Band gaps of crystals of space group R-3m that contain germanium

We use GPAW with GLLB-SC to calculate the band gaps of 11 crystals of space group R-3m that contain germanium. The table shows the results. Before these calculations, we relax the crystal structures with PBEsol. The formula of each crystal fixes its mean atomic mass, so this column is not a result of the calculations.

| crystal | mean atomic mass (u) | band gap (eV) |
|---|---|---|
| Ge2TeSe | 88 | 0.4 |
| CdGeN2 | 53 | 0.8 |
| SiGe | 50 | 0.7 |
| Ge3Sn3N8 | 49 | 1.9 |
| PtGeF6 | 48 | 2.9 |
| Zr3Ge3N8 | 43 | 2.8 |
| GeC | 42 | 0.8 |
| ZnGeN2 | 42 | 1.8 |
| MgGeN2 | 31 | 4.3 |
| Si3Ge3N8 | 30 | 4.5 |
| Si5GeN8 | 23 | 4.4 |

The band gap ranges from 0.4 eV for Ge2TeSe up to 4.5 eV for Si3Ge3N8. Crystals with a larger band gap tend to have a lower mean atomic mass.

Ge3Sn3N8 does not follow this trend. Its band gap is larger than that of GeC (1.9 eV against 0.8 eV), but its mean atomic mass is higher (49 u against 42 u). The same happens with PtGeF6 and ZnGeN2. PtGeF6 has the larger band gap, at 2.9 eV compared with 1.8 eV for ZnGeN2, but its mean atomic mass is higher, at 48 u against 42 u. For the band gap, we find a mean of 2.9 eV among the 7 crystals that contain nitrogen and a mean of 1.2 eV among the others.